Distance to the site's neighbours and change in volume per atom of point defects in crystals that contain germanium

This page collects calculated distance to the site's neighbours and change in volume per atom for 16 point defects in crystals that contain germanium. The calculations were carried out in VASP at the rev-vdW-DF2 level.

| crystal | crystal structure | defect | mean distance to neighbours (Å) | change in volume (%) |
|---|---|---|---|---|
| La2GeI2 | R-3m | 12.5% Te | 3.133 | -0.47 |
| GeSb2Te2Se2 | R3m | Cl-doped, cell of 28 atoms | 3.081 | 0.50 |
| Cr2SiGeTe6 | R3 | Sn-doped, cell of 30 atoms | 3.039 | 2.73 |
| Ge2Sb4Te5Se3 | Pm | Sn-doped, cell of 28 atoms | 3.030 | -0.69 |
| GaGe2SbTe5 | P3m1 | 25% In | 3.029 | 1.53 |
| Ge8Se7S | Pm | 14.3% Br | 2.926 | -1.38 |
| GeSnSe2 | Pmc2_1 | 25% Sb, −0.5% biaxial strain in the (001) plane | 2.884 | -0.26 |
| GeSb4Te7 | P-3m1 | Mn-doped, cell of 36 atoms | 2.874 | -1.76 |
| Ge4TeSe2S | Pm | 6.25% Ga | 2.844 | -0.55 |
| YGe2SbTe5 | P3m1 | 5% As | 2.774 | -1.10 |
| ScGe2SbSe5 | P3m1 | 5% Cl | 2.665 | 0.52 |
| GeSnSe4 | P2/m | As-doped, cell of 24 atoms | 2.624 | 3.50 |
| Ge4S3O | Pm | 12.5% In | 2.600 | 2.93 |
| Ge3SnTeSe3 | Pm | 16.7% P | 2.458 | -2.74 |
| GeSn3C2 | P3m1 | 25% B | 2.272 | 1.55 |
| Ge2TeS | R3m | 25% N | 1.956 | -1.70 |

In this table, distance to the site's neighbours and change in volume per atom do not appear to be related in any clear way.